# Density of states near the Fermi level and work function in films that contain sulfur

The table below lists the density of states near the Fermi level and work function of 14 films that contain sulfur. I calculated all values with LDA in VASP. I used crystal structures that had already been relaxed with PBEsol.

```
crystal           crystal structure                     film  DOS within 0.2 eV of the Fermi level (states/eV per atom)  work function (eV)
TlNi2TeS(101)                     –   7 Å, Te at the surface                                                       1.01               4.579
TlNi2S2(101)                      –    7 Å, S at the surface                                                       0.96               5.065
TiS(11-20)                  WC type                    9.7 Å                                                       0.95               3.915
RbFeS2(001)                    C2/c                    4.8 Å                                                       0.89               4.687
CoSbS(100)                   Pmn2_1                    9.0 Å                                                       0.70               5.050
TiVS2(010)                   Pmc2_1                   17.4 Å                                                       0.66               3.184
Ni3Te2S(10-10)                    –   10 Å, S at the surface                                                       0.65               5.552
NbVS4(010)                     Cmmm                   16.6 Å                                                       0.62               5.625
NiS2(001)                      Pa-3                    8.3 Å                                                       0.60               5.159
Ba2Ag2CS(11-20)               P-6m2                    8.5 Å                                                       0.60               3.420
Ir3Ru3S2O10(010)                  –   10 Å, S at the surface                                                       0.58               5.554
LuZrS2(001)                       –  11 Å, Zr at the surface                                                       0.54               3.498
NbPS(001)                      Immm                    5.9 Å                                                       0.50               5.242
Sn4S5(001)                     I4/m                    5.5 Å                                                       0.41               4.826
```

I looked for a link between the work function and the density of states near the Fermi level in these crystals and did not find a clear one. The densities of states near the Fermi level range from 0.41 states/eV per atom for Sn4S5(001) up to 1.01 states/eV per atom for TlNi2TeS(101). Nearly equal work functions need not mean similar densities of states near the Fermi level. TlNi2S2(101) has 5.065 eV and 0.96 states/eV per atom, CoSbS(100) has 5.050 eV and 0.70 states/eV per atom.